Calculations with LAK in VASP gave the minimum direct gap and electron affinity listed here for 6 sheets that contain phosphorus. Structural relaxation had been done separately, with PBEsol.

```
crystal  minimum direct gap (eV)  electron affinity (eV)
HgPSeS2                     2.31                    3.96
SnPHSe3                     1.84                    3.74
GeP                         2.37                    3.72
SiP                         2.54                    3.68
SnPHS3                      2.72                    3.49
SnPHO3                      4.51                    1.78
```

On the whole, the electron affinity fell as the minimum direct gap rose, though not in every case. This did not hold for HgPSeS2 and SnPHSe3. HgPSeS2 had a larger minimum direct gap (2.31 eV, against 1.84 eV for SnPHSe3), and yet its electron affinity was larger: 3.96 eV against 3.74 eV. HgPSeS2 had the largest electron affinity, 3.96 eV, and SnPHO3 the smallest, 1.78 eV.